The table lists the maximum zone-centre phonon frequency without LO shift, volume per atom and minimum optical phonon frequency of 8 crystals of two elements, calculated with PBEsol in SIESTA.

| crystal | structure | max. phonon at Γ, no LO shift (cm⁻¹) | volume per atom (Å³) | min. optical phonon at Γ (cm⁻¹) |
|---|---|---|---|---|
| RhB | NiAs type | 612.1 | 10.05 | 217 |
| Zn2Pt | antifluorite | 168.0 | 16.82 | 160 |
| ScAu2 | I4/mmm | 221.6 | 17.84 | 110 |
| Si3Sn | P3m1 | 464.6 | 23.65 | 63 |
| Ba2Mg | I4/mcm | 167.9 | 45.40 | 41 |
| SiSn | Pmma | 410.8 | 27.09 | 34 |
| TlS | I4/mcm | 291.8 | 25.57 | 18 |
| ZrAl2 | Fddd | 348.3 | 18.56 | -80 |

Where the minimum optical phonon frequency is higher, the volume per atom is usually smaller. One exception is Ba2Mg compared with ZrAl2: a higher minimum optical phonon frequency (41 cm⁻¹ against -80 cm⁻¹), but a larger volume per atom (45.40 Å³ against 18.56 Å³). Of all entries, Ba2Mg has the largest volume per atom (45.40 Å³) and RhB the smallest volume per atom (10.05 Å³).

In this table a negative frequency denotes an imaginary mode. Its presence means the structure is unstable as given.